# Results: Debye temperature, minimum optical phonon frequency and mean nearest-neighbour distance of crystals that contain arsenic

This page collects the Debye temperature, minimum optical phonon frequency and mean nearest-neighbour distance of 8 crystals that contain arsenic, as calculated with PET-MAD-S 1.6+D3(BJ) in UPET.

```json
[
  {"crystal": "LiWAsO6 (Imma)", "elastic Debye temperature (K)": 617.71, "min. optical phonon at Γ (cm⁻¹)": -214.5, "mean nearest-neighbour distance (Å)": 1.9011},
  {"crystal": "Ga3In2As4P (R3m)", "elastic Debye temperature (K)": 292.76, "min. optical phonon at Γ (cm⁻¹)": 37.5, "mean nearest-neighbour distance (Å)": 2.4502},
  {"crystal": "Al6Sb2As3P (Pmm2)", "elastic Debye temperature (K)": 358.47, "min. optical phonon at Γ (cm⁻¹)": 53.8, "mean nearest-neighbour distance (Å)": 2.4899},
  {"crystal": "Al2SbAs (R3m)", "elastic Debye temperature (K)": 315.83, "min. optical phonon at Γ (cm⁻¹)": 59.7, "mean nearest-neighbour distance (Å)": 2.5109},
  {"crystal": "AlGa2Sb2As (Imm2)", "elastic Debye temperature (K)": 285.76, "min. optical phonon at Γ (cm⁻¹)": 60.0, "mean nearest-neighbour distance (Å)": 2.5592},
  {"crystal": "GaInAsP (Pmm2)", "elastic Debye temperature (K)": 306.70, "min. optical phonon at Γ (cm⁻¹)": 73.8, "mean nearest-neighbour distance (Å)": 2.4455},
  {"crystal": "Al2SbAs (P-4m2)", "elastic Debye temperature (K)": 322.49, "min. optical phonon at Γ (cm⁻¹)": 81.8, "mean nearest-neighbour distance (Å)": 2.5260},
  {"crystal": "Al5AsN4 (I-4)", "elastic Debye temperature (K)": 757.63, "min. optical phonon at Γ (cm⁻¹)": 211.7, "mean nearest-neighbour distance (Å)": 1.9529}
]
```

Of all the entries, Al5AsN4 comes out with the highest minimum optical phonon frequency (211.7 cm⁻¹) and LiWAsO6 with the lowest minimum optical phonon frequency (−214.5 cm⁻¹). Knowing the mean nearest-neighbour distance of a crystal in this table tells one little about its minimum optical phonon frequency. The 5 crystals that contain aluminium have a mean minimum optical phonon frequency of 93.4 cm⁻¹, compared with −34.4 cm⁻¹ for the rest. In the table below, any negative phonon frequency should be read as an imaginary one. Such a mode shows that the structure is not stable as it stands.